### Point defects in crystals that contain carbon: density of states near the Fermi level and defect formation energy

The table below lists the density of states near the Fermi level and defect formation energy of 10 point defects in crystals that contain carbon, calculated with PBEsol in VASP.

| crystal | crystal structure | defect | DOS within 0.4 eV of the Fermi level (states/eV per atom) | defect formation energy (eV) |
|---|---|---|---|---|
| HfTi2CN2 | P-3m1 | Ti vacancy, cell of 23 atoms | 0.185 | 5.357 |
| ZrHf2CN2 | P3m1 | Hf vacancy (next to 3 C and 3 N), cell of 23 atoms | 0.167 | 5.329 |
| NbMoC2 | P-3m1 | Nb vacancy, cell of 35 atoms | 0.572 | 5.034 |
| SnGeSiC | R3m | Ge interstitial, cell of 29 atoms | 0.126 | 3.746 |
| Mn6GaInC2 | Fm-3m | Ga vacancy, cell of 39 atoms | 0.868 | 3.228 |
| Ti2SnC | P6_3/mmc | Sn vacancy, +1.6% biaxial strain in the (0001) plane, cell of 31 atoms | 0.544 | 2.142 |
| Si5GeSnC5 | P3m1 | Ge-on-C antisite (site 2 of 5), cell of 36 atoms | 0.155 | 1.725 |
| TiNbC2 | P4/mmm | O interstitial, cell of 33 atoms | 0.305 | 1.627 |
| Zr8C3N5 | Cm | C vacancy (site 3 of 3), cell of 31 atoms | 0.274 | 1.339 |
| TiMoCN | P3m1 | C-on-N antisite (next to 6 Mo), cell of 32 atoms | 0.362 | 1.234 |

The defect formation energy ranges from 1.234 eV for the C-on-N antisite in TiMoCN to 5.357 eV for the Ti vacancy in HfTi2CN2. Within this table there is no discernible connection between the density of states near the Fermi level and the defect formation energy.

The defect energies are for neutral defects, where atoms are exchanged with the pure elements.